The following table holds the mean nearest-neighbour distance and surface energy of 12 films that contain antimony. The values come from calculations in SevenNet with SevenNet-l3i5.

| crystal | crystal structure | film | mean nearest-neighbour distance (Å) | surface energy (J/m²) |
|---|---|---|---|---|
| TlSbTe2(11-20) | R-3m | 4.5 Å | 2.9519 | 0.1 |
| GaSb(100) | I-4m2 | 10.9 Å | 2.9422 | 0.2 |
| CdSb(010) | Pbca | 8.3 Å | 2.8663 | 0.3 |
| In2SbAs(11-20) | R3m | 4.5 Å | 2.7152 | 0.3 |
| GaInSb2(11-20) | R3m | 4.5 Å | 2.7025 | 0.3 |
| Li4CuAgSb2(11-20) | R3m | 4.6 Å | 2.6532 | 0.4 |
| AlSb(110) | zinc blende | 4.4 Å | 2.6448 | 0.4 |
| GaAlSb2(010) | Pmc2_1 | 7.5 Å | 2.6355 | 0.4 |
| Ga3SbAsP(11-20) | P3m1 | 6.1 Å | 2.4409 | 0.5 |
| PtSb2(001) | Pa-3 | 9.8 Å | 2.6687 | 0.6 |
| Mn2BiSb(11-20) | P-6m2 | 6.3 Å | 2.7499 | 0.8 |
| MnNiSb(110) | half-Heusler | 4.1 Å | 2.4657 | 1.4 |

Crystals with a larger mean nearest-neighbour distance tend to have a lower surface energy. Compared with Li4CuAgSb2(11-20), Mn2BiSb(11-20) has a larger mean nearest-neighbour distance (2.7499 Å against 2.6532 Å) but a surface energy that is higher (0.8 J/m² against 0.4 J/m²). This pair runs against the tendency. The surface energy is highest for MnNiSb(110), at 1.4 J/m², and lowest for TlSbTe2(11-20), at 0.1 J/m².